## Calculated volume per atom and formation energy of crystals that contain molybdenum

Below you will find 15 crystals that contain molybdenum. Their volume per atom and formation energy were computed with PET-OMAD-S in UPET 0.3.1. The mean atomic mass does not come out of the calculations but follows from the chemical formula.

| crystal | structure | volume per atom (Å³) | mean atomic mass (u) | formation energy (eV/atom) |
|---|---|---|---|---|
| Pd2Mo | I4/mmm | 14.83 | 103 | 0.019 |
| Ti2MoCN2 | Imm2 | 9.65 | 39 | −1.210 |
| Nb5MoN6 | Amm2 | 10.33 | 54 | −1.179 |
| Ta3ZnMo3Ge | R3 | 15.67 | 121 | −0.138 |
| Ti2Mo | I4/mmm | 15.89 | 64 | −0.065 |
| TaWMoN3 | P3m1 | 10.22 | 84 | −0.734 |
| W5MoN6 | Pmm2 | 10.07 | 92 | −0.340 |
| NbWMo2Ge8 | Pmmm | 15.10 | 87 | −0.223 |
| TiTa2MoC2 | P3m1 | 13.00 | 88 | −0.579 |
| WMo6 | C2/m | 15.39 | 109 | −0.002 |
| Ta2MoSi6 | C222 | 13.96 | 70 | −0.562 |
| Hf3Ti2MoN6 | C2/m | 10.50 | 68 | −1.664 |
| HfMoSi | P3m1 | 17.37 | 101 | −0.093 |
| Nb2Ru3MoSi3 | Amm2 | 14.22 | 74 | −0.626 |
| WMoB4 | R-3m | 9.04 | 54 | −0.432 |

The largest volume per atom in the table belongs to HfMoSi (17.37 Å³). The smallest volume per atom belongs to WMoB4 (9.04 Å³). Crystals with a larger volume per atom tend to have a higher formation energy as well, though not in every case. Compare Hf3Ti2MoN6 with WMoB4: Hf3Ti2MoN6 has a larger volume per atom (10.50 Å³ versus 9.04 Å³), and still its formation energy of −1.664 eV/atom is lower than the −0.432 eV/atom of WMoB4. Averaged over the 5 crystals that contain nitrogen, the volume per atom is 10.15 Å³, compared with 14.45 Å³ for the rest.